The shear modulus, longitudinal speed of sound and bulk modulus given here for 9 crystals that contain carbon were calculated, with PET-OMat-S as the method and UPET as the code.

| crystal | structure | shear modulus (GPa) | longitudinal speed of sound (km/s) | bulk modulus (GPa) |
|---|---|---|---|---|
| Si4PbC5 | P3m1 | 128.79 | 8.03 | 168.5 |
| NbCr3C4 | Pmmm | 134.49 | 7.87 | 226.7 |
| Mn3InC | Pm-3m | 58.76 | 4.86 | 111.5 |
| GePb3C2 | Cm | 29.80 | 3.39 | 58.1 |
| NbWC2 | P4/mmm | 162.83 | 6.83 | 315.5 |
| WSi3C4 | P-43m | 99.29 | 7.57 | 199.8 |
| GeSn3C2 | Cm | 47.05 | 4.77 | 78.6 |
| Al2CO | P-4m2 | 102.29 | 9.76 | 150.0 |
| Ti3TaC2 | P6_3/mmc | 57.35 | 5.77 | 170.2 |

The highest shear modulus belongs to NbWC2, at 162.83 GPa. The lowest belongs to GePb3C2, at 29.80 GPa. In most cases, the crystal with the higher shear modulus also has the higher bulk modulus.

Compare Si4PbC5 and WSi3C4: Si4PbC5 has a higher shear modulus, 128.79 GPa against 99.29 GPa, and still its bulk modulus of 168.5 GPa is lower than the 199.8 GPa of WSi3C4. Al2CO and Ti3TaC2 are another exception. Al2CO has the higher shear modulus (102.29 GPa against 57.35 GPa), yet its bulk modulus is lower than that of Ti3TaC2 (150.0 GPa against 170.2 GPa).